For 12 crystals of space group Pmm2, the volume per atom and density were calculated with SevenNet-l3i5, using SevenNet, and the results are collected in the table. Unlike the other columns, the mean atomic mass needs no calculation. It is fixed by the chemical formula.

| crystal | volume per atom (Å³) | mean atomic mass (u) | density (g/cm³) |
|---|---|---|---|
| Au3Pd3Sn2 | 17.99 | 143.4 | 13.244 |
| GeSnPb3C3 | 20.67 | 106.1 | 8.525 |
| Zn3HgTe3S | 28.75 | 101.4 | 5.859 |
| TaMo3As4 | 16.71 | 96.1 | 9.545 |
| Ti2NbCo8W | 12.30 | 70.3 | 9.492 |
| Sr2TaBiO6 | 17.11 | 66.1 | 6.416 |
| BaZrSnPbO6 | 14.90 | 65.0 | 7.248 |
| Li2TiTa | 17.33 | 60.7 | 5.814 |
| FeCo2Ni | 11.05 | 58.1 | 8.733 |
| Zr2HfSiN4 | 11.31 | 55.6 | 8.170 |
| HfW2GeO10 | 13.10 | 55.6 | 7.051 |
| Mg3Mn2Cd3O8 | 11.62 | 40.5 | 5.788 |

The mean atomic mass and the volume per atom move mostly in the same direction: a higher mean atomic mass usually goes with a larger volume per atom. The tendency does not hold for Ti2NbCo8W compared with Li2TiTa. With 70.3 u its mean atomic mass is higher than the 60.7 u of Li2TiTa, while its volume per atom of 12.30 Å³ is smaller than 17.33 Å³. The largest volume per atom in this set belongs to Zn3HgTe3S (28.75 Å³) and the smallest to FeCo2Ni (11.05 Å³).